Data brief: longitudinal speed of sound, mean nearest-neighbour distance, elastic constant C13 and minimum optical phonon frequency of crystals that contain molybdenum

The table lists longitudinal speed of sound, mean nearest-neighbour distance, elastic constant C13 and minimum optical phonon frequency for 9 crystals that contain molybdenum. All values were calculated with SevenNet-0 in SevenNet.

| crystal | structure | longitudinal speed of sound (km/s) | mean nearest-neighbour distance (Å) | C13 (GPa) | min. optical phonon at Γ (cm⁻¹) |
|---|---|---|---|---|---|
| TaRh6Mo | P-6m2 | 5.07 | 2.7213 | 204.3 | 59.85 |
| NbMo2 | I4/mmm | 5.34 | 2.7504 | 193.4 | 123.66 |
| TiNb2Co8Mo | P3m1 | 5.57 | 2.4706 | 167.1 | 59.05 |
| Ni2Mo | P6_3/mmc | 5.84 | 2.4483 | 178.6 | 59.23 |
| NbAlMoC | P-6m2 | 5.86 | 2.3241 | 120.3 | 48.39 |
| TiMo2N | P6_3/mmc | 6.06 | 2.2963 | 185.3 | 29.10 |
| CrWMo2N4 | P-3m1 | 6.47 | 2.1449 | 185.2 | -73.95 |
| HfMo3N4 | P-3m1 | 7.08 | 2.2007 | 279.0 | 62.33 |
| MoB2 | P6_3/mmc | 8.15 | 1.9429 | 217.2 | 74.49 |

At the top of the longitudinal speed of sound range is MoB2, with 8.15 km/s. At the bottom is TaRh6Mo, with 5.07 km/s. Sorting by mean nearest-neighbour distance roughly reverses the order by longitudinal speed of sound. The crystals with a larger mean nearest-neighbour distance mostly show a lower longitudinal speed of sound. Compare NbMo2 with TaRh6Mo. The mean nearest-neighbour distance of NbMo2 is larger, at 2.7504 Å against 2.7213 Å. The longitudinal speed of sound of NbMo2 is higher, at 5.34 km/s against 5.07 km/s. This breaks the trend. A mean longitudinal speed of sound of 5.59 km/s holds for the 3 crystals that contain niobium. The remaining ones average 6.45 km/s.

The table lists imaginary frequencies as negative values. Any imaginary frequency means this form of the structure is not stable. Not all of these crystals are known to be makeable. The calculations do not settle this. Some exist only on paper.